## Calculated formation energy and mean nearest-neighbour distance for crystals that contain magnesium

This file holds formation energy and mean nearest-neighbour distance for 15 crystals that contain magnesium. The values come from SevenNet-0 calculations run in SevenNet. The column for mean atomic mass is taken from the formula. No calculation was needed for it.

```
crystal,structure,formation energy (eV/atom),mean atomic mass (u),mean nearest-neighbour distance (Å)
LiMgPt4,P-6,-0.55,135.3,2.77
MgZnHgTe3,P3m1,-0.51,112.2,2.76
Lu2MgGa,Heusler,-0.31,111.0,3.11
MgGa2Te2Se2,C2,-0.66,82.4,2.54
MgZn2CdS4,P3m1,-0.90,49.5,2.40
Mg2ZnCdSn4O12,Pm,-1.76,44.7,2.07
MgZn3S4,Pmn2_1,-0.95,43.6,2.37
CaMg2CdS4,Cm,-1.32,41.2,2.51
MgSnO3,Cmcm,-1.99,38.2,2.09
Li2MgAg,P4/mmm,-0.17,36.5,2.88
MgZrO3,I4/mcm,-2.71,32.7,2.14
NaMg4Sc,F-43m,0.10,27.5,3.16
Mg2ZnO3,Immm,-2.27,27.0,2.12
MgAl,R-3m,0.03,25.6,3.00
Mg2P2O7,C2/m,-2.58,20.2,1.64
```

As a rule of thumb, a larger mean nearest-neighbour distance comes with a higher formation energy in this table. Some crystals do not follow it. One exception is MgZrO3. It has a larger mean nearest-neighbour distance than Mg2ZnCdSn4O12 (2.14 Å against 2.07 Å), but its formation energy is lower (−2.71 eV/atom against −1.76 eV/atom).

The formation energy is highest for NaMg4Sc and lowest for MgZrO3. The values are 0.10 eV/atom and −2.71 eV/atom. The 5 crystals that contain oxygen have a mean formation energy of −2.26 eV/atom. The others have a mean of −0.52 eV/atom.